## Data on crystals that contain tin: mean nearest-neighbour distance and minimum direct gap

This table collects calculated mean nearest-neighbour distance and minimum direct gap for 15 crystals that contain tin, obtained with LDA as implemented in CP2K. The column of mean atomic mass derives from the chemical formula rather than from the calculations.

```
crystal	mean nearest-neighbour distance (Å)	minimum direct gap (eV)	mean atomic mass (u)
Si4SnC5 (I-4)	1.90	2.123	29.11
GeSnO4 (Pmn2_1)	1.92	1.275	42.56
SnPb3Te4 (Cmmm)	3.15	0.199	156.34
CdSnO2 (P4/nmm)	2.21	1.127	65.78
SnPbTeS (R3m)	2.95	0.194	121.39
SnPbTe2 (P4/nmm)	3.13	0.184	145.28
ZrNiSn (half-Heusler)	2.60	0.876	89.54
Rb2HgSnTe4 (I-42m)	2.99	0.738	125.08
KSnSb (P6_3mc)	3.06	0.385	93.19
Si7Sn (P-43m)	2.37	0.223	39.41
ScCuSn2O6 (Amm2)	1.97	0.282	44.19
Na2CaSnO4 (C2/m)	2.17	2.113	33.60
MgSnN2 (Pna2_1)	2.05	1.580	42.76
SnSiO4 (Pmn2_1)	1.84	2.307	35.13
Si3Ge5SnPb (P1)	2.42	0.701	77.33
```

- On the whole, the minimum direct gap runs against the mean nearest-neighbour distance, with a larger mean nearest-neighbour distance usually accompanied by a smaller minimum direct gap.
- This does not hold for ZrNiSn and ScCuSn2O6. The mean nearest-neighbour distance of ZrNiSn is larger (2.60 Å against 1.97 Å), while its minimum direct gap is larger (0.876 eV against 0.282 eV).
- Although the mean nearest-neighbour distance of CdSnO2 (2.21 Å) is close to that of Na2CaSnO4 (2.17 Å), their minimum direct gap differs clearly, at 1.127 eV and 2.113 eV.